Band gap and volume per atom of crystals that contain phosphorus

Calculations with r2SCAN in VASP gave the band gap and volume per atom of 17 crystals that contain phosphorus. The table below shows the results.

```
crystal      structure  band gap (eV)  volume per atom (Å³)
TiPO4             Cmcm            0.0                10.708
B2AsP               Cm            1.2                12.642
Mg2SnP2          P-4m2            0.0                21.065
In3AsPN           P3m1            0.0                22.925
LaNi2P2         I4/mmm            0.0                15.384
SnBiPS6             R3            0.9                22.554
Ga3In5Sb5P3         Pm            0.0                29.127
Cd2PCl            P3m1            0.0                28.131
In4AsP3           R-3m            0.0                21.308
V2WP3            P-62c            0.0                13.705
Sc4As3P          Pm-3m            0.0                20.167
Ba3AlPO7        P6_3mc            3.8                17.636
Al3InP4          P-43m            2.1                21.651
Ga6SbAsP4         C222            1.1                21.927
Al2AsP            Ima2            1.6                21.634
HfP2            P6/mmm            0.0                15.896
Mo3PC2             R32            0.0                11.818
```

The band gap does not follow the volume per atom in any clear way here.

Not every crystal listed here is known to be possible to make. Calculations of this kind cannot decide this, and some of the crystals exist only on paper.